Here 9 crystals of space group P3m1 that contain lead are listed with mean nearest-neighbour distance and density. These values were calculated in GPAW 26.7.0 with PBEsol. The mean atomic mass is taken from the formula, not from the calculations.

| crystal | mean atomic mass (u) | mean nearest-neighbour distance (Å) | density (g/cm³) |
|---|---|---|---|
| Zr2TiPb3O9 | 66.39 | 2.07 | 8.062 |
| Ge11Pb5 | 114.68 | 2.58 | 6.807 |
| MgPb2SeS2 | 96.97 | 2.81 | 6.763 |
| Ge5PbC6 | 53.53 | 2.00 | 6.876 |
| Si5PbC6 | 34.97 | 1.90 | 5.040 |
| Ge3Sn2Pb7 | 158.81 | 2.78 | 7.602 |
| Pb6Te3Se2S | 151.33 | 2.91 | 6.457 |
| Sn5PbC6 | 72.73 | 2.18 | 7.446 |
| Cd5PbS6 | 80.13 | 2.54 | 5.120 |

The mean atomic mass and the mean nearest-neighbour distance tend to rise together in this table. One exception is Ge11Pb5. Its mean atomic mass of 114.68 u exceeds the 96.97 u of MgPb2SeS2. Its mean nearest-neighbour distance, 2.58 Å, is nevertheless smaller than the 2.81 Å of MgPb2SeS2. Of the crystals in the table, Pb6Te3Se2S has the largest mean nearest-neighbour distance, at 2.91 Å. The smallest mean nearest-neighbour distance belongs to Si5PbC6, at 1.90 Å. The mean nearest-neighbour distance rises steadily along Si5PbC6 1.90 Å, Ge5PbC6 2.00 Å, Sn5PbC6 2.18 Å. In this series one element moves down its group.